# Computed volume per atom and density across a set of crystals that contain hydrogen

Using the unnamed code, the volume per atom and density of the 17 crystals that contain hydrogen collected in this table were computed with PBE. The mean atomic mass is not a calculated result but follows directly from the chemical formula.

```
crystal          volume per atom (Å³)  mean atomic mass (u)  density (g/cm³)
LiH (P-3m1)                      8.11                  3.97             0.81
CuH8 (P4/mmm)                    8.45                  7.96             1.56
Ca2H3 (P-3m1)                   14.50                 16.64             1.91
Mg8Si4H (Cmmm)                  19.76                 23.68             1.99
TiMnH6 (Fm-3m)                  10.11                 13.61             2.23
GaH3 (P6_3/mcm)                 11.93                 18.19             2.53
MnH4 (Fm-3m)                     6.58                 11.79             2.98
Ba8H (F-43m)                    57.74                122.18             3.51
Ba8H (Fm-3m)                    54.52                122.18             3.72
BaH (P6_3/mmc)                  28.31                 69.17             4.06
TiHO (Pmmm)                      8.84                 21.62             4.06
HfH6 (I4/mmm)                    8.68                 26.36             5.04
CuH2 (P6/mmm)                    6.33                 21.85             5.73
HfH3Cl (P-3m1)                  12.28                 43.39             5.87
Sn2H (P6/mmm)                   21.92                 79.48             6.02
TaH4 (R-3m)                      9.14                 37.00             6.72
Pt2H5 (P4mm)                     9.27                 56.46            10.11
```

Moving to entries with a higher mean atomic mass, one usually finds that the volume per atom is larger as well. Compared with Ca2H3, HfH6 has a higher mean atomic mass (26.36 u vs. 16.64 u) and still a smaller volume per atom (8.68 Å³ vs. 14.50 Å³), contrary to the trend. A mean volume per atom of 46.86 Å³ is found for the 3 entries that contain barium, while the remaining entries give 11.14 Å³. Of all entries, CuH2 has the smallest volume per atom at 6.33 Å³, whereas Ba8H (F-43m) reaches 57.74 Å³, the largest volume per atom listed.

Volumes from PBE are usually slightly larger than measured, so the densities are slightly too low.